# Table of volume per atom and density of states near the Fermi level for crystals of space group C2/m

For 10 crystals of space group C2/m, I calculated the volume per atom and density of states near the Fermi level with PBE in SIESTA, and the results are in the table below.

```
crystal,volume per atom (Å³),DOS within 0.2 eV of the Fermi level (states/eV per atom)
CoAu2Rh,15.651,1.285
RhIr3,14.387,1.033
Fe4NiPtIr2,13.059,1.005
Ga2Ru3Sb2,19.346,0.658
ZrNbCo4Si4,13.299,0.528
In2Sn5,28.684,0.505
In2AuSn2,25.813,0.430
Hf2Ta3C5,11.723,0.266
AlCu,14.233,0.212
Si2Pb,27.002,0.094
```

In2Sn5 has the largest volume per atom in the table, at 28.684 Å³, and Hf2Ta3C5 the smallest, at 11.723 Å³. For these crystals, the volume per atom does not follow the density of states near the Fermi level in any obvious way. Compared with measurements, volumes from PBE are usually slightly too large, and the densities correspondingly slightly too small.